# Crystals that contain nitrogen: elastic constant C33, elastic constant C13, shear modulus and mean nearest-neighbour distance

For 10 crystals that contain nitrogen I calculated elastic constant C33, elastic constant C13, shear modulus and mean nearest-neighbour distance with PET-OMat-S. The runs were done in UPET 0.3.1, and the results are in the table.

```
crystal,structure,C33 (GPa),C13 (GPa),shear modulus (GPa),mean nearest-neighbour distance (Å)
InTlSbN,P3m1,47,21.24,6,2.43
Y2AlInN4,P-4m2,106,103.08,45,2.14
AlFeAsN,P3m1,149,63.23,21,2.05
CaHfN2,P4/nmm,186,85.67,30,2.12
NbVN2,P3m1,295,200.31,30,1.93
AlGaIn3N5,R3m,295,73.21,67,2.04
Ni2CN,P4/mmm,316,197.34,61,2.03
Sc3AlN4,R-3m,440,87.89,138,2.19
Hf2Nb2CrN5,I4/mmm,442,138.30,102,2.15
Hf2TiMoN4,I4/mmm,583,132.72,110,2.18
```

As a rule, shear modulus and elastic constant C33 go up together here: a higher shear modulus mostly comes with a higher elastic constant C33. Compare Y2AlInN4 with CaHfN2: shear modulus 45 GPa against 30 GPa, so Y2AlInN4 has the higher shear modulus. Its elastic constant C33, 106 GPa, is still lower than the 186 GPa of CaHfN2. Of all entries, Hf2TiMoN4 has the highest elastic constant C33, at 583 GPa. InTlSbN has the lowest, at 47 GPa. 3 of the crystals contain indium. Their mean elastic constant C33 is 149 GPa, compared with 344 GPa for the rest.